### The density and volume per atom of crystals that contain aluminium

Calculations with PW91 in VASP yield the density and volume per atom for 7 crystals that contain aluminium. These values make up the table. Unlike the other columns, the mean atomic mass requires no calculation beyond the formula.

\begin{tabular}{lrrr}
\hline
crystal & mean atomic mass (u) & density (g/cm³) & volume per atom (Å³) \\
\hline
TaAlO4 (P-4m2) & 45 & 7.461 & 10.09 \\
Sc2Al2InN5 (Imm2) & 33 & 5.121 & 10.66 \\
Al2Ru (P4/mmm) & 52 & 5.054 & 16.98 \\
AlGa2As2N (Imm2) & 55 & 4.890 & 18.69 \\
Al4CuRu (P4/nmm) & 45 & 4.537 & 16.62 \\
LiAlGe (P4/nmm) & 36 & 3.184 & 18.52 \\
NaAlGe (P4/nmm) & 41 & 3.118 & 21.77 \\
\hline
\end{tabular}

The density and the volume per atom broadly run in opposite directions. The tendency does not hold for Al2Ru and Al4CuRu. Although the density is higher for Al2Ru, at 5.054 g/cm³ compared with 4.537 g/cm³, its volume per atom of 16.98 Å³ is larger than the 16.62 Å³ of Al4CuRu. Of the two crystals, Al2Ru has the larger volume per atom. It is nonetheless the denser one. The reason is the mean atomic mass, which is 52 u for Al2Ru and 45 u for Al4CuRu. The heavier atoms more than offset the extra volume. PW91 tends to overestimate volumes slightly. It therefore tends to underestimate densities slightly.